## Calculated density and volume per atom for crystals that contain niobium

We calculated the density and volume per atom of 20 crystals that contain niobium with r2SCAN, using the unnamed code. The results are listed below.

```
crystal,structure,density (g/cm³),volume per atom (Å³)
Nb2O5,Cm,4.92,12.83
ScNbB4,P6/mmm,5.27,9.52
LiNb,CsCl type,5.44,15.23
Nb3Al3C5,P6_3/mmc,5.66,11.19
TaNbAl6,P4/mmm,5.76,15.70
Zr2NbSi2,P4/mbm,6.20,17.75
Ti6Ta5NbAl12,I4/mmm,6.82,16.33
Nb8As3P5,Cm,7.04,16.57
TiNb3C4,Pm-3m,7.07,11.00
Nb6Si2CO3,C2,7.16,13.01
TaNbSi4,F222,7.32,14.61
Nb4AlN5,C2/m,7.52,10.35
Nb3Al2Mo3,R32,7.93,16.23
Nb6B3C,Amm2,8.02,12.46
ZrNb3N4,P-6m2,8.07,10.96
TiTaNbC3,P3m1,9.12,10.85
Hf3NbO8,I-42m,9.49,11.03
TiTa2Nb2N5,I4/mmm,10.56,10.47
TiNb5Ru7W,Amm2,10.71,15.54
Nb4W3,R-3m,12.46,17.57
```

Knowing the density of a crystal in this table tells little about its volume per atom. Density follows from two quantities: the mean atomic mass and the volume per atom. Dividing the first, in u, by the second, in Å³, and multiplying by 1.6605 yields g/cm³.